Volume per atom, density and minimum direct gap of crystals that contain zinc

For 14 crystals that contain zinc, the table gives the volume per atom, density and minimum direct gap. These are calculated values, obtained with SCAN in GPAW. The mean atomic mass is not a result of the calculations. It follows directly from the formula of each crystal.

| crystal | volume per atom (Å³) | mean atomic mass (u) | density (g/cm³) | minimum direct gap (eV) |
|---|---|---|---|---|
| ZnBeS2 (P-4m2) | 16.8 | 34.6 | 3.4 | 3.6 |
| ZnCdSn2O6 (R3) | 12.1 | 51.1 | 7.0 | 2.0 |
| LiZnP (half-Heusler) | 15.4 | 34.4 | 3.7 | 2.1 |
| Ca3ZnO4 (Imm2) | 15.1 | 31.2 | 3.4 | 2.7 |
| MgZnSe2 (R-3m) | 19.6 | 61.9 | 5.3 | 1.2 |
| KZnP (P-6m2) | 24.0 | 45.2 | 3.1 | 1.3 |
| MgZn2CdO4 (Pm) | 12.7 | 41.4 | 5.4 | 1.2 |
| KZnSb (P-6m2) | 30.7 | 75.4 | 4.1 | 0.7 |
| ZnSe (P6_222) | 20.4 | 72.2 | 5.9 | 1.2 |
| ZnSe (zinc blende) | 22.5 | 72.2 | 5.3 | 1.8 |
| ZnTe (zinc blende) | 27.9 | 96.5 | 5.7 | 1.7 |
| ZnCdSe2 (P3m1) | 25.4 | 83.9 | 5.5 | 1.2 |
| ZnCd3Te4 (P-43m) | 32.7 | 114.1 | 5.8 | 1.1 |
| Ca2Zn2SeS3 (P3m1) | 25.6 | 48.3 | 3.1 | 2.0 |

Crystals with a higher mean atomic mass mostly have a larger volume per atom as well. ZnCdSn2O6 and ZnBeS2 go against the tendency. Although the mean atomic mass of ZnCdSn2O6 is higher (51.1 u versus 34.6 u), its volume per atom is smaller than that of ZnBeS2 (12.1 Å³ versus 16.8 Å³). Of all the crystals in the table, ZnCd3Te4 has the largest volume per atom, 32.7 Å³, and ZnCdSn2O6 the smallest, 12.1 Å³. Of the crystals in the table, 3 contain oxygen. Their mean volume per atom is 13.3 Å³, while that of the others is 23.7 Å³.